# Calculated density, density of states near the Fermi level and mean nearest-neighbour distance of crystals of space group P4/nmm

This table contains 8 crystals of space group P4/nmm together with their density, density of states near the Fermi level and mean nearest-neighbour distance. None of the values were taken from elsewhere, since I calculated all of them with r2SCAN+rVV10 in the unnamed code.

```
crystal	density (g/cm³)	DOS within 0.2 eV of the Fermi level (states/eV per atom)	mean nearest-neighbour distance (Å)
LaZnSbS	5.95	0.1	2.783
TiAl	3.84	0.9	2.756
RuWN	14.49	0.7	2.298
TiRu	8.34	0.7	2.517
ZrPtGe2	10.42	0.5	2.690
ZrCoGe2	7.74	0.4	2.536
NiPdGe	9.86	0.2	2.384
TiCu	6.62	0.6	2.571
```

The mean nearest-neighbour distance and the density mostly move in opposite directions: when the mean nearest-neighbour distance is larger, the density is usually lower. For ZrPtGe2 and TiRu, the relation is reversed. The mean nearest-neighbour distance of ZrPtGe2 is larger (2.690 Å against 2.517 Å), but its density is higher (10.42 g/cm³ against 8.34 g/cm³). I found the largest mean nearest-neighbour distance for LaZnSbS, at 2.783 Å, while the smallest belongs to RuWN, at 2.298 Å.